Below you find the distance to the site's neighbours, density of states near the Fermi level and maximum atomic spin moment for 9 aluminium-doped crystals. The numbers are calculated values. We used PBEsol in the unnamed plane-wave code.

```
crystal     crystal structure                      defect  mean distance to neighbours (Å)  DOS within 0.4 eV of the Fermi level (states/eV per atom)  max. spin moment of an atom (μB)
FeCoNiPt                 Pmmm  Al-doped, cell of 32 atoms                             2.60                                                      0.807                               2.9
Fe2Co3Ni3               P-4m2  Al-doped, cell of 32 atoms                             2.50                                                      0.868                               2.7
FeCo3Ni3Ge               P4mm  Al-doped, cell of 32 atoms                             2.49                                                      1.036                               2.5
LaMn2Ge2               I4/mmm  Al-doped, cell of 25 atoms                             2.44                                                      0.716                               2.0
MnGaCo2               Heusler  Al-doped, cell of 32 atoms                             2.43                                                      0.703                               2.7
MnCo7                    R-3m  Al-doped, cell of 32 atoms                             2.42                                                      1.297                               2.7
MnB2                   P6/mmm  Al-doped, cell of 24 atoms                             1.99                                                      0.303                               2.1
CdNi2O4                I4_1/a  Al-doped, cell of 28 atoms                             1.82                                                      0.430                               0.9
BaCu3O4                  Cmmm  Al-doped, cell of 32 atoms                             1.81                                                      0.306                               0.3
```

The distance to the site's neighbours spans a range from 1.81 Å for Al-doped BaCu3O4 to 2.60 Å for Al-doped FeCoNiPt. In most cases a larger maximum atomic spin moment goes with a larger distance to the site's neighbours. Al-doped MnGaCo2 and Al-doped FeCo3Ni3Ge break the pattern. Al-doped MnGaCo2 has the larger maximum atomic spin moment, at 2.7 μB against 2.5 μB. Its distance to the site's neighbours, 2.43 Å, is smaller than the 2.49 Å of Al-doped FeCo3Ni3Ge. Among the crystals that contain cobalt, 5 in all, the mean distance to the site's neighbours is 2.49 Å. Among the others it is 2.02 Å.